# Point defects in crystals that contain phosphorus and their change in volume per atom, density of states near the Fermi level and distance to the site's neighbours

The table lists the change in volume per atom, density of states near the Fermi level and distance to the site's neighbours of 7 point defects in crystals that contain phosphorus. All values were calculated with PBE in Quantum ESPRESSO 7.5.

| crystal | crystal structure | defect | change in volume (%) | DOS within 0.4 eV of the Fermi level (states/eV per atom) | mean distance to neighbours (Å) |
|---|---|---|---|---|---|
| Sc3P2 | P4/m | 12.5% As | 0.93 | 0.844 | 2.872 |
| MoP | WC type | 12.5% S | 0.06 | 0.397 | 2.459 |
| Zn3Cu3P4 | P-43m | 6.25% S | 0.34 | 0.389 | 2.479 |
| TaNbP2 | Pmm2 | 12.5% Hf | 0.81 | 0.267 | 2.581 |
| AlIn3P2N2 | Cmm2 | 16.7% Hg | -0.09 | 0.161 | 2.457 |
| AlInSbP | P3m1 | 25% Mg | -3.04 | 0.149 | 2.667 |
| Al3In3P2N4 | P3m1 | 16.7% Ge | 1.58 | 0.124 | 2.124 |

Al3In3P2N4 with 16.7% Ge has the largest change in volume per atom, at 1.58 %, and AlInSbP with 25% Mg the smallest, at -3.04 %. Across the table, the density of states near the Fermi level does not predict the change in volume per atom in any clear way.